Listed below are 12 crystals that contain tantalum with their volume per atom, formation energy and density, as obtained from PBE calculations in GPAW 26.7.0. Mean atomic mass: obtained from the formula, not computed.

| crystal | structure | volume per atom (Å³) | formation energy (eV/atom) | mean atomic mass (u) | density (g/cm³) |
|---|---|---|---|---|---|
| Hf2TaNbC4 | C2/m | 11.9 | -0.845 | 85 | 11.887 |
| TaMnP | P4/nmm | 13.4 | -0.718 | 89 | 11.034 |
| TaBiS5 | Pm | 30.2 | -0.298 | 79 | 4.322 |
| TaNbBi2 | Pc | 23.2 | 0.411 | 173 | 12.386 |
| TaB2 | P6_3/mmc | 9.8 | -0.668 | 68 | 11.402 |
| HfTa2C3 | I4/mmm | 11.6 | -0.775 | 96 | 13.713 |
| Ta2Ga3 | P4/m | 16.6 | -0.135 | 114 | 11.447 |
| TaCu2 | cubic Laves | 13.9 | 0.154 | 103 | 12.273 |
| TaNb2N3 | P-3m1 | 10.7 | -0.950 | 68 | 10.525 |
| HfTa3Si4 | Pm | 15.9 | -0.496 | 104 | 10.905 |
| Ta2NbVSi4 | Pmmm | 15.2 | -0.258 | 77 | 8.416 |
| TiTaSiGe | Pmmn | 15.9 | -0.346 | 82 | 8.579 |

The highest formation energy in the table belongs to TaNbBi2 (0.411 eV/atom), the lowest formation energy to TaNb2N3 (-0.950 eV/atom). A higher formation energy mostly goes with a larger volume per atom in this set. The tendency does not hold in every case. Compare TaB2 and Hf2TaNbC4: the former has the higher formation energy (-0.668 eV/atom against -0.845 eV/atom), but its volume per atom is smaller (9.8 Å³ against 11.9 Å³). Among the 3 crystals that contain hafnium, the formation energy averages -0.705 eV/atom. The other crystals average -0.312 eV/atom.

The densities given here are likely slightly low, since PBE usually gives slightly larger volumes than measured.